# How films with (11-20) faces compare in surface energy, work function and mean nearest-neighbour distance

What follows are the calculated surface energy, work function and mean nearest-neighbour distance of 18 films with (11-20) faces. The method was PBEsol, and the program was the unnamed code.

```
crystal          crystal structure    film  surface energy (J/m²)  work function (eV)  mean nearest-neighbour distance (Å)
TiTaC2(11-20)                 R-3m   6.2 Å                    3.9                4.12                                 2.08
Ta2C(11-20)                   R-3m   4.6 Å                    3.5                3.81                                 2.09
Co2RhRu2(11-20)                R3m   7.8 Å                    2.9                4.50                                 2.45
ZrHfTiN3(11-20)               P3m1   9.4 Å                    2.8                2.97                                 2.11
Zr2AlC(11-20)             P6_3/mmc   6.6 Å                    2.1                3.03                                 2.29
ThAl2(11-20)                P6/mmm   4.4 Å                    1.6                4.09                                 2.81
VGe2(11-20)                 P6_222   8.7 Å                    1.5                4.28                                 2.53
CoCuSn2(11-20)               P-3m1   6.0 Å                    1.3                4.45                                 2.52
ZrSiC2(11-20)                 P3m1   8.3 Å                    1.3                4.00                                 1.96
LaCoO3(11-20)                 R-3c   8.1 Å                    1.3                4.95                                 1.97
LaTiAl4(11-20)              P6/mmm   8.9 Å                    1.2                4.02                                 2.73
Ni2SbAs(11-20)               P-6m2  11.3 Å                    1.1                4.79                                 2.41
LaLu(11-20)                WC type   8.9 Å                    1.0                2.96                                 3.41
SrZnGaPt(11-20)                R3m   4.4 Å                    0.9                2.92                                 2.63
PtBi(11-20)              NiAs type   8.7 Å                    0.8                4.32                                 2.74
CoSe(11-20)              NiAs type   5.3 Å                    0.7                4.95                                 2.28
GaInSb2(11-20)                 R3m   6.7 Å                    0.5                4.61                                 2.69
CsVBr3(11-20)             P6_3/mmc  11.2 Å                    0.1                3.04                                 2.78
```

The mean nearest-neighbour distance of ThAl2(11-20) is 2.81 Å, and that of CsVBr3(11-20) is 2.78 Å. These are nearly the same. The work function, 4.09 eV against 3.04 eV, is clearly not. Knowing the mean nearest-neighbour distance of a crystal here says little about its work function. The 4 crystals that contain cobalt have a mean work function of 4.71 eV. The others average 3.78 eV.